**Titanium vacancies: density of states near the Fermi level and defect formation energy**

For 11 titanium vacancies I calculated density of states near the Fermi level and defect formation energy with PBEsol. The runs were done in GPAW 26.7.0, and the results are in the table.

```json
[
  {"crystal": "TiTaAl6", "crystal structure": "Cmmm", "defect": "Ti vacancy, cell of 31 atoms", "DOS within 0.4 eV of the Fermi level (states/eV per atom)": 0.300, "defect formation energy (eV)": 2.29},
  {"crystal": "TiAl4Mo", "crystal structure": "Amm2", "defect": "Ti vacancy, −1% biaxial strain in the (010) plane, cell of 35 atoms", "DOS within 0.4 eV of the Fermi level (states/eV per atom)": 0.609, "defect formation energy (eV)": 1.84},
  {"crystal": "TiPdGe", "crystal structure": "P-62m", "defect": "Ti vacancy, cell of 26 atoms", "DOS within 0.4 eV of the Fermi level (states/eV per atom)": 0.641, "defect formation energy (eV)": 2.47},
  {"crystal": "TiVBe4", "crystal structure": "F-43m", "defect": "Ti vacancy, cell of 23 atoms", "DOS within 0.4 eV of the Fermi level (states/eV per atom)": 0.815, "defect formation energy (eV)": 3.40},
  {"crystal": "HfTiSi4", "crystal structure": "Amm2", "defect": "Ti vacancy, cell of 29 atoms", "DOS within 0.4 eV of the Fermi level (states/eV per atom)": 0.246, "defect formation energy (eV)": 2.78},
  {"crystal": "ScTiH4", "crystal structure": "R-3m", "defect": "Ti vacancy, cell of 23 atoms", "DOS within 0.4 eV of the Fermi level (states/eV per atom)": 0.259, "defect formation energy (eV)": 3.14},
  {"crystal": "TiOsP", "crystal structure": "P-62m", "defect": "Ti vacancy, cell of 26 atoms", "DOS within 0.4 eV of the Fermi level (states/eV per atom)": 0.459, "defect formation energy (eV)": 2.23},
  {"crystal": "Hf3Ti4TaSi8", "crystal structure": "Pm", "defect": "Ti vacancy (site 3 of 4), cell of 31 atoms", "DOS within 0.4 eV of the Fermi level (states/eV per atom)": 0.406, "defect formation energy (eV)": 3.36},
  {"crystal": "TiAl3", "crystal structure": "I4/mmm", "defect": "Ti vacancy, cell of 35 atoms", "DOS within 0.4 eV of the Fermi level (states/eV per atom)": 0.452, "defect formation energy (eV)": 0.91},
  {"crystal": "Ti3Sb", "crystal structure": "Pm-3n", "defect": "Ti vacancy, cell of 31 atoms", "DOS within 0.4 eV of the Fermi level (states/eV per atom)": 1.401, "defect formation energy (eV)": 1.44},
  {"crystal": "TiAlNi2", "crystal structure": "Heusler", "defect": "Ti vacancy, cell of 31 atoms", "DOS within 0.4 eV of the Fermi level (states/eV per atom)": 0.766, "defect formation energy (eV)": 2.85}
]
```

I see no consistent connection between density of states near the Fermi level and defect formation energy in these data. All defects are neutral. Energies refer to atoms exchanged with the pure elements.